## Calculated lattice parameter a and density for crystals of space group Pm-3m that contain arsenic

We ran r2SCAN calculations in the unnamed plane-wave code on 8 crystals of space group Pm-3m that contain arsenic, and what you see in the table are the resulting lattice parameter a and density.

```
crystal   a (Å)  density (g/cm³)
ThSc3As4   5.68            6.037
Sr3BiAs    5.85            4.531
Ca3GeAs    5.47            2.717
Zr4AsN3    4.86            6.981
Ga3AlAs4   5.31            5.939
GaAl3As4   5.28            5.075
Th3ScAs4   5.93            8.274
Zr4As3N    5.29            6.769
```

So here the density doesn't follow the lattice parameter a in any obvious way. For density, the two ends are Th3ScAs4 at 8.274 g/cm³ and Ca3GeAs at 2.717 g/cm³.